### Minimum direct gap and electronic permittivity of crystals of space group P2_1/c

This table holds calculated minimum direct gap and electronic permittivity for 6 crystals of space group P2_1/c. The method is PBEsol, the program VASP.

```json
[
  {"crystal": "BaSnO2", "minimum direct gap (eV)": 1.5, "electronic relative permittivity": 5.814},
  {"crystal": "SnSiO4", "minimum direct gap (eV)": 2.1, "electronic relative permittivity": 4.067},
  {"crystal": "ZrTiO4", "minimum direct gap (eV)": 2.2, "electronic relative permittivity": 6.450},
  {"crystal": "RbAlBr4", "minimum direct gap (eV)": 2.7, "electronic relative permittivity": 3.608},
  {"crystal": "LiBeN", "minimum direct gap (eV)": 2.8, "electronic relative permittivity": 4.538},
  {"crystal": "ZrHfO4", "minimum direct gap (eV)": 3.7, "electronic relative permittivity": 4.939}
]
```

No clear link between minimum direct gap and electronic permittivity appears in these data. At 3.7 eV, the minimum direct gap of ZrHfO4 is the largest in the table. At 1.5 eV, that of BaSnO2 is the smallest.